The table lists maximum zone-centre phonon frequency without LO shift, mean nearest-neighbour distance and formation energy for 9 crystals of two elements. All values are calculated with SevenNet-0 in SevenNet.

| crystal | structure | max. phonon at Γ, no LO shift (cm⁻¹) | mean nearest-neighbour distance (Å) | formation energy (eV/atom) |
|---|---|---|---|---|
| Ta8C5 | R-3m | 672.00 | 2.205 | -0.64 |
| Al2Ru | CdI2 type | 418.41 | 2.605 | -0.46 |
| V3Cr5 | P4/mmm | 282.82 | 2.474 | -0.12 |
| NiRu2 | P-3m1 | 256.90 | 2.610 | 0.13 |
| FeCo3 | C2/m | 251.47 | 2.481 | -0.03 |
| Ge3As4 | P6_3 | 250.15 | 2.494 | 0.13 |
| W3Sb7 | Im-3m | 169.78 | 2.817 | 0.12 |
| CaTe3 | P4/mmm | 149.84 | 3.171 | -0.81 |
| Zr3Au | Pm-3n | 147.70 | 2.847 | -0.29 |

Ta8C5 tops the table in maximum zone-centre phonon frequency without LO shift with 672.00 cm⁻¹, and Zr3Au comes last with 147.70 cm⁻¹. Mean nearest-neighbour distance tends to fall as maximum zone-centre phonon frequency without LO shift rises in this table. Al2Ru and FeCo3 go against this. Al2Ru has the higher maximum zone-centre phonon frequency without LO shift (418.41 cm⁻¹ against 251.47 cm⁻¹) but a larger mean nearest-neighbour distance (2.605 Å against 2.481 Å). Likewise, NiRu2 has a higher maximum zone-centre phonon frequency without LO shift than Ge3As4 (256.90 cm⁻¹ against 250.15 cm⁻¹) but a larger mean nearest-neighbour distance (2.610 Å against 2.494 Å).